**Calculated formation energy and volume per atom of crystals that contain oxygen**

Calculations with PBE+U, carried out in VASP 6.6.1, provide the formation energy and volume per atom of the 10 crystals that contain oxygen listed below. Calculations of this kind do not establish whether all of these crystals can be made, and some of them exist only on paper.

| crystal | structure | formation energy (eV/atom) | volume per atom (Å³) |
|---|---|---|---|
| FeNi2ReO6 | R3 | −1.555 | 10.6 |
| Na4Fe3BiO8 | R-3m | −1.711 | 12.2 |
| MnIn2FeO6 | P2_1/c | −1.871 | 11.4 |
| FeAgPO4 | P2_1/c | −1.961 | 15.1 |
| MnSbO3F | P2_1/c | −2.122 | 13.1 |
| SrMn2O5 | C2 | −2.190 | 11.8 |
| Ba3Ni2WO9 | P6_3/mmc | −2.316 | 13.6 |
| MnCoSiO4 | Pnma | −2.338 | 11.3 |
| Ca2VWO6 | P2_1/c | −2.836 | 12.3 |
| LaLuCr2O6 | Pmc2_1 | −3.203 | 11.7 |

The volume per atom ranges from 10.6 Å³ for FeNi2ReO6 to 15.1 Å³ for FeAgPO4. Comparing formation energy with volume per atom across the table does not reveal a consistent trend.